**How oxygen vacancies in crystals that contain oxygen compare: outward shift of the neighbours and gap between filled and empty levels**

Below are calculated outward shift of the neighbours and gap between filled and empty levels for 11 oxygen vacancies in crystals that contain oxygen. The calculations used PBE and ran in the unnamed code.

\begin{tabular}{lrrrr}
\hline
crystal & crystal structure & defect & mean outward shift of neighbours (Å) & gap between filled and empty levels (eV) \\
\hline
Ca4BiPO & I4mm & O vacancy, cell of 34 atoms & 0.1 & 0.397 \\
ZrTi2Pb3O9 & Cmm2 & O vacancy (next to 1 Ti), cell of 29 atoms & 0.1 & 0.619 \\
Al2O3 & C2/m & O vacancy (site 2 of 3), cell of 59 atoms & -0.1 & 3.385 \\
HfGeO4 & Cmmm & O vacancy (next to 1 Ge and 2 Hf), cell of 23 atoms & -0.1 & 1.781 \\
KBa4Sb3O & I4/mcm & O vacancy, cell of 35 atoms & 0.3 & 0.000 \\
Ti3GeO8 & P2/m & O vacancy (site 4 of 4), cell of 47 atoms & 0.3 & 0.051 \\
Cs2O & R-3m & O vacancy, cell of 35 atoms & 0.3 & 0.000 \\
AlCuO2 & P6\_3/mmc & O vacancy, −2.4\% biaxial strain in the (0001) plane, cell of 31 atoms & -0.1 & 1.679 \\
ScAl3O6 & R3 & O vacancy (site 2 of 2), cell of 39 atoms & 0.0 & 1.974 \\
Sc2GaInO6 & R3 & O vacancy (site 1 of 2), cell of 39 atoms & -0.1 & 2.185 \\
In2CdO4 & spinel & O vacancy, cell of 27 atoms & -0.1 & 0.113 \\
\hline
\end{tabular}

On average, the gap between filled and empty levels is 2.346 eV for the 3 crystals that contain aluminium, and 0.643 eV for the others. As a rule, the gap between filled and empty levels goes down as the outward shift of the neighbours goes up. It is a tendency, not a law. The tendency does not hold for the O vacancy in ScAl3O6 and the O vacancy in In2CdO4. With 0.0 Å against −0.1 Å, the O vacancy in ScAl3O6 has the larger outward shift of the neighbours, but with 1.974 eV against 0.113 eV, its gap between filled and empty levels is larger.